Calculated density, formation energy and mean nearest-neighbour distance of crystals that contain tin

Below are the density, formation energy and mean nearest-neighbour distance of 15 crystals that contain tin, as calculated using rev-vdW-DF2 in VASP. Unlike the other columns, the mean atomic mass is fixed by the formula and not calculated.

```
crystal,structure,density (g/cm³),mean atomic mass (u),formation energy (eV/atom),mean nearest-neighbour distance (Å)
ZnSnO2,Imma,5.197,54.02,-1.2906,2.0729
ZrWSn2S4,P-6m2,6.020,80.09,-0.8987,2.5265
ZrSnSe4,P-3m1,5.645,87.64,-0.8513,2.7185
Hf2SnTe2Se4,P3m1,7.171,116.31,-0.8305,2.7666
HfMoSnSe6,P3m1,6.760,96.33,-0.6370,2.6532
NbMoSn2Se3S5,Cm,4.950,68.62,-0.5768,2.4980
HfPt2SnSe8,P2/m,7.763,109.93,-0.5672,2.5777
SnPbTeSe,Pm,7.053,133.12,-0.4159,3.0170
GeSnBi4Se8,Cm,7.017,118.50,-0.3586,2.8473
GeSnSe2,Pmn2_1,5.703,87.32,-0.3548,2.6838
Cu2SnPbS5,P3m1,5.829,68.14,-0.2921,2.5353
Ge3SnTe2S2,Pm,5.287,81.99,-0.2508,2.5535
SnTe,R-3m,6.097,123.16,-0.2468,2.9675
Sn6O,P-31m,7.069,104.04,-0.1898,2.4863
Zr2Ge2SnC,P3m1,5.833,76.40,0.1639,2.4438
```

The highest density belongs to HfPt2SnSe8 (7.763 g/cm³) and the lowest to NbMoSn2Se3S5 (4.950 g/cm³). The data suggest that the density is generally higher for crystals with a higher mean atomic mass. SnTe and Sn6O are an exception: the mean atomic mass of SnTe is higher (123.16 u against 104.04 u), but its density of 6.097 g/cm³ is lower than that of Sn6O (7.069 g/cm³). SnTe is the less dense of the two despite its heavier atoms, because they take up more room: 33.5 Å³ per atom against 24.4 Å³ for Sn6O. Averaged over the 3 crystals that contain hafnium, the density is 7.231 g/cm³. For the others the mean is 5.975 g/cm³.